The table below lists the lattice parameter c and band gap of 7 crystals of space group Pm that contain nitrogen, as calculated with PBEsol+D3 in SIESTA 5.4.2.

```
crystal       c (Å)  band gap (eV)
SnH5CI2BrN2  6.1161          0.733
SnH5CIBr2N2  6.1794          1.094
In4As2PN     7.0441          0.000
Si3Ge3N8     7.8563          3.244
Si4GeSnN8    7.9647          2.682
SiGe3Sn2N8   8.2385          1.211
Ge3Sn3N8     8.3520          0.475
```

Among all entries, Ge3Sn3N8 shows the largest lattice parameter c and SnH5CI2BrN2 the smallest lattice parameter c, with values of 8.3520 Å and 6.1161 Å respectively. Within this set of crystals, the lattice parameter c does not depend on the band gap in any evident manner. For the 4 entries that contain germanium, the lattice parameter c averages 8.1029 Å, compared with 6.4465 Å for all other entries.